**Calculated maximum atomic spin moment and volume per atom of crystals of space group C2/c**

Listed here are 6 crystals of space group C2/c with their maximum atomic spin moment and volume per atom, calculated at the PBE+U level using VASP.

```
crystal    max. spin moment of an atom (μB)  volume per atom (Å³)
MnCdSiO5                                3.1                  11.4
MnCrBi2O6                               3.9                  12.7
TlFeNiF6                                4.4                  15.8
CrCu3F7                                 2.9                  14.0
CoIr2O6                                 2.7                  13.6
CrAgMo2O8                               2.9                  11.9
```

I find no clear connection between the volume per atom and the maximum atomic spin moment of these crystals. Of the crystals in the table, TlFeNiF6 has the largest maximum atomic spin moment (4.4 μB) and CoIr2O6 the smallest (2.7 μB).